**Heat capacity at 300 K, Debye temperature and volume per atom in crystals of two elements**

We use UPET to calculate, with PET-OMAD-S, the heat capacity at 300 K, Debye temperature and volume per atom of 14 crystals of two elements. The table collects the results.

| crystal | isobaric heat capacity at 300 K (J/(K·mol of atoms)) | elastic Debye temperature (K) | volume per atom (Å³) |
|---|---|---|---|
| CaSi2 (P4_332) | 22.18 | 277.7 | 21.07 |
| V3Si (Pm-3n) | 22.42 | 542.6 | 12.52 |
| MgTe (R3m) | 23.52 | 175.9 | 33.34 |
| Ga2Pd (antifluorite) | 24.51 | 205.4 | 17.12 |
| Be2B (antifluorite) | 15.25 | 1337.9 | 7.89 |
| RhIr (P4/mmm) | 23.95 | 480.3 | 13.77 |
| HfH2 (I4/mmm) | 10.02 | 267.2 | 8.48 |
| NaMg5 (P-62m) | 24.41 | 356.1 | 23.73 |
| LiZn (Fd-3m) | 22.99 | 348.0 | 13.87 |
| RuP4 (P2_1/c) | 20.50 | 590.6 | 15.17 |
| SiO2 (P3_221) | 15.22 | 550.4 | 12.89 |
| LuMg (CsCl type) | 24.21 | 213.6 | 24.58 |
| HfMo2 (cubic Laves) | 23.77 | 259.6 | 17.55 |
| SrF2 (fluorite) | 23.39 | 376.4 | 15.90 |

On the whole, the crystals with the larger volume per atom also have the higher heat capacity at 300 K. The tendency fails for CaSi2 against RhIr: the volume per atom of CaSi2 is larger (21.07 Å³ versus 13.77 Å³), and still its heat capacity at 300 K is lower (22.18 J/(K·mol of atoms) versus 23.95 J/(K·mol of atoms)). The heat capacity at 300 K ranges from 10.02 J/(K·mol of atoms) for HfH2 to 24.51 J/(K·mol of atoms) for Ga2Pd.